# Crystals with the zinc-blende structure compared by volume per atom, band gap and density

For 16 crystals with the zinc-blende structure, the volume per atom, band gap and density were computed at the vdW-DF-cx level with VASP. The table gives the results. The mean atomic mass is not a result of the calculations. It follows directly from the formula.

| crystal | volume per atom (Å³) | band gap (eV) | density (g/cm³) | mean atomic mass (u) |
|---|---|---|---|---|
| GaN | 11.43 | 1.7 | 6.1 | 41.9 |
| HfC | 15.70 | 0.2 | 10.1 | 95.3 |
| HfN | 14.47 | 0.0 | 11.0 | 96.2 |
| GaAs | 22.90 | 0.4 | 5.2 | 72.3 |
| SnSb | 39.28 | 0.0 | 5.1 | 120.2 |
| InP | 25.63 | 0.5 | 4.7 | 72.9 |
| CdSe | 28.58 | 0.5 | 5.6 | 95.7 |
| HgTe | 35.03 | 0.0 | 7.8 | 164.1 |
| TiC | 12.98 | 0.4 | 3.8 | 29.9 |
| HgSe | 29.42 | 0.0 | 7.9 | 139.8 |
| BeTe | 22.49 | 2.0 | 5.0 | 68.3 |
| WN | 12.49 | 0.0 | 13.1 | 98.9 |
| SiC | 10.42 | 1.3 | 3.2 | 20.0 |
| GaP | 20.23 | 1.5 | 4.1 | 50.3 |
| GaSb | 28.83 | 0.0 | 5.5 | 95.7 |
| SiSn | 27.39 | 0.5 | 4.5 | 73.4 |

The volume per atom spans from 10.42 Å³ for SiC to 39.28 Å³ for SnSb. As the mean atomic mass grows, the volume per atom tends to grow with it, though not in every case. An exception appears between WN (mean atomic mass 98.9 u, volume per atom 12.49 Å³) and GaAs (mean atomic mass 72.3 u, volume per atom 22.90 Å³). The mean atomic mass is higher for WN, but its volume per atom is smaller. The series GaN 11.43 Å³, GaP 20.23 Å³, GaAs 22.90 Å³, GaSb 28.83 Å³ replaces one element by the next heavier one in its group. The volume per atom grows each time. A similar mean atomic mass does not guarantee a similar volume per atom. HfN and CdSe have mean atomic masses of 96.2 u and 95.7 u but volumes per atom of 14.47 Å³ and 28.58 Å³.